Band gap, volume per atom and density of crystals of four elements: calculated values

The table lists 11 crystals of four elements together with their band gap, volume per atom and density. All values were calculated with PBEsol in VASP 6.6.1. These results do not show which crystals can actually be made. Some of the crystals are known only from calculations.

| crystal | structure | band gap (eV) | volume per atom (Å³) | density (g/cm³) |
|---|---|---|---|---|
| Nb2W2Si7Ge | Pm | 0.0 | 14.074 | 8.089 |
| GaIn2FeS6 | P-6m2 | 0.0 | 19.797 | 4.593 |
| KVCu3S4 | P-43m | 0.0 | 20.621 | 3.659 |
| Y3SiGeF | Pmm2 | 0.0 | 22.854 | 4.680 |
| Al2B2SbN3 | P3m1 | 0.0 | 11.084 | 4.483 |
| MgAg2SnTe4 | I-4 | 0.2 | 32.638 | 5.528 |
| InCuW2O8 | C2/c | 0.7 | 11.514 | 8.101 |
| Ac2AsH2Br | P-3m1 | 1.2 | 22.003 | 7.684 |
| Sr3CaBr2N2 | Pm | 1.9 | 22.909 | 4.447 |
| Hf2GeSnO8 | Imm2 | 2.0 | 11.617 | 8.056 |
| Na2Li2SO | R3m | 2.3 | 15.290 | 1.953 |

Now we compare the density with the band gap. In this table, no clear relation between them can be seen. Some crystals here contain oxygen, namely 3 of them. Their band gap averages 1.7 eV. The rest average 0.4 eV. The density hardly separates Nb2W2Si7Ge from Hf2GeSnO8: 8.089 g/cm³ against 8.056 g/cm³. The band gap separates them clearly: 0.0 eV against 2.0 eV.